For 12 films that contain selenium, we calculated the band gap, ionisation energy, electron affinity and mean nearest-neighbour distance with PBE, using Quantum ESPRESSO. The results are collected in the table below.

```
crystal            crystal structure                     film  band gap (eV)  ionisation energy (eV)  electron affinity (eV)  mean nearest-neighbour distance (Å)
Lu2Sc2SeO5(001)                    –  12 Å, Se at the surface           0.53                   4.921                    4.39                               2.1729
LaCuSeO(100)                  P4/nmm                    8.1 Å           1.40                   3.619                    2.22                               2.3481
AlInCu2Se4(11-20)              P-3m1                    7.9 Å           1.61                   5.655                    4.05                               2.3752
ZnCd2Se2S(010)                    Cm                    4.2 Å           2.07                   5.843                    3.77                               2.4021
ZnSe(110)                zinc blende                    8.1 Å           1.84                   5.724                    3.88                               2.4281
ZnHg2Se2S(010)                    Cm                    6.3 Å           1.05                   5.579                    4.53                               2.4526
In2SeS(100)                   Pmn2_1                    6.1 Å           0.70                   5.314                    4.61                               2.5076
Cd3Se2S(100)                    Imm2                    6.5 Å           1.52                   5.723                    4.20                               2.5628
Cd3TeSeS(100)                   Imm2                    4.4 Å           1.60                   5.383                    3.78                               2.5792
Cd5Te2Se2S(11-20)                R3m                    4.5 Å           1.93                   5.653                    3.72                               2.6118
Hg5Te2Se2S(11-20)                R3m                    6.8 Å           0.68                   5.243                    4.57                               2.6615
Cd4Te3Se(010)                     Cm                    9.2 Å           1.47                   5.482                    4.01                               2.7383
```

The values of the ionisation energy span a range between LaCuSeO(100), at 3.619 eV, and ZnCd2Se2S(010), at 5.843 eV. The band gap and the ionisation energy broadly rise together: a larger band gap usually goes with a higher ionisation energy. LaCuSeO(100) runs against this trend. Its band gap is larger than that of In2SeS(100) (1.40 eV against 0.70 eV), yet its ionisation energy is lower (3.619 eV against 5.314 eV).